Calculated work function and density of states near the Fermi level for single layers

The table below lists work function and density of states near the Fermi level for 11 single layers. All values are calculated, using PBE in SIESTA.

<table>
<tr><th>crystal</th><th>work function (eV)</th><th>DOS within 0.2 eV of the Fermi level (states/eV per atom)</th></tr>
<tr><td>TaMoS4</td><td>6.0</td><td>0.4</td></tr>
<tr><td>MoSnS4</td><td>5.8</td><td>0.4</td></tr>
<tr><td>TaSnS4</td><td>5.6</td><td>0.4</td></tr>
<tr><td>VMoSe4</td><td>5.6</td><td>0.4</td></tr>
<tr><td>VSnSe4</td><td>5.5</td><td>0.5</td></tr>
<tr><td>ZrHfMoSe6</td><td>5.3</td><td>0.4</td></tr>
<tr><td>ZrHfNbSe6</td><td>5.1</td><td>0.5</td></tr>
<tr><td>YTe3</td><td>5.0</td><td>0.2</td></tr>
<tr><td>WS2</td><td>4.9</td><td>0.4</td></tr>
<tr><td>NbSe2</td><td>4.9</td><td>0.7</td></tr>
<tr><td>CoSb2S4</td><td>4.6</td><td>0.4</td></tr>
</table>

The work function ranges from 4.6 eV for CoSb2S4 to 6.0 eV for TaMoS4. I looked for a relation between density of states near the Fermi level and work function. In this table there isn't a clear one.